Below are 14 point defects in crystals that contain phosphorus. For each one, the table shows the defect formation energy and outward shift of the neighbours that come out of our MACE-MPA-0 calculations in MACE 0.3.16.

| crystal | crystal structure | defect | defect formation energy (eV) | mean outward shift of neighbours (Å) |
|---|---|---|---|---|
| In2SbP | R3m | P-on-Sb antisite, cell of 28 atoms | −0.323 | −0.214 |
| Ga2PN | P3m1 | P-on-N antisite, −4.5% biaxial strain in the (0001) plane, cell of 36 atoms | −0.041 | 0.265 |
| Ga2InSbP2 | P3m1 | Sb vacancy, cell of 23 atoms | −0.030 | −0.336 |
| Al3As2P | Imm2 | As-on-P antisite, cell of 30 atoms | 0.343 | 0.071 |
| GaNi7P2 | I4/mmm | Ni vacancy (12-fold site), cell of 49 atoms | 0.955 | −0.015 |
| In4Sb3P | Pmm2 | In-on-P antisite, cell of 32 atoms | 0.979 | 0.178 |
| Al4SbAs2P | R3m | Al-on-Sb antisite, cell of 32 atoms | 1.514 | −0.071 |
| Ga3As2P | P3m1 | P-on-Ga antisite (site 3 of 6), cell of 36 atoms | 1.907 | −0.043 |
| GaInP2 | P-4m2 | P vacancy, cell of 31 atoms | 2.036 | −0.338 |
| In5As4P | R3m | In vacancy (site 1 of 5), cell of 29 atoms | 2.322 | −0.311 |
| AlP | NiAs type | Al-on-P antisite, cell of 72 atoms | 2.540 | 0.196 |
| Al4As3P | Cm | Al-on-P antisite (site 2 of 2), cell of 32 atoms | 2.841 | 0.172 |
| Al4AsP3 | Amm2 | P vacancy (site 2 of 2), −1.2% biaxial strain in the (001) plane, cell of 31 atoms | 3.443 | −0.296 |
| Al2PN | R3m | N vacancy, cell of 27 atoms | 3.566 | 0.027 |

The P-on-N antisite in Ga2PN has the largest outward shift of the neighbours in the table, 0.265 Å, and the P vacancy in GaInP2 has the smallest, −0.338 Å. Knowing the defect formation energy of a crystal here tells us little about its outward shift of the neighbours. We get a mean outward shift of the neighbours of −0.204 Å for the 5 crystals that contain indium and 0.034 Å for all the others. The defect energies we give are for neutral defects, with atoms exchanged with the pure elements.